## Calculated values for sheets that contain sulfur: electron affinity, minimum direct gap and ionisation energy

Here we turn to 12 sheets that contain sulfur. Their electron affinity, minimum direct gap and ionisation energy, as listed in the table, come from calculations with HSE06@PBE performed in GPAW 26.7.0. The structures used here are those obtained from a preceding relaxation with PBE+D3(BJ).

| crystal | form | electron affinity (eV) | minimum direct gap (eV) | ionisation energy (eV) |
|---|---|---|---|---|
| ZrSn2S6 | 2 layers | 5.35 | 2.267 | 7.2 |
| HfS2 | parallel, S over Hf | 4.93 | 3.059 | 6.9 |
| ZrS2 | 4 layers | 4.96 | 2.714 | 6.8 |
| WS2 | turned 180°, S over W | 3.59 | 2.417 | 5.5 |
| Bi2S3 | parallel, S over Bi | 5.08 | 1.364 | 6.4 |
| SnS2 | turned 180°, S over S | 5.06 | 2.529 | 7.3 |
| Ga2In2TeS3 | 2 layers | 4.07 | 1.744 | 5.8 |
| AsPS3 | 4 layers | 3.63 | 2.911 | 6.2 |
| HfPtS4 | single layer | 4.92 | 2.048 | 6.5 |
| BiSbS2I2 | 2 layers | 4.38 | 2.323 | 6.7 |
| Sb2SeSI2 | 2 layers | 4.37 | 2.155 | 6.5 |
| WMoS4 | 4 layers | 3.90 | 2.050 | 5.4 |

No crystal in the table exceeds ZrSn2S6 in electron affinity (5.35 eV), and none falls below WS2 (3.59 eV). The table shows a general tendency for the ionisation energy to rise with the electron affinity, even if individual crystals depart from it. The tendency is not without exceptions. Thus Bi2S3 has a larger electron affinity than HfS2 (5.08 eV against 4.93 eV), yet its ionisation energy is lower: 6.4 eV compared with 6.9 eV.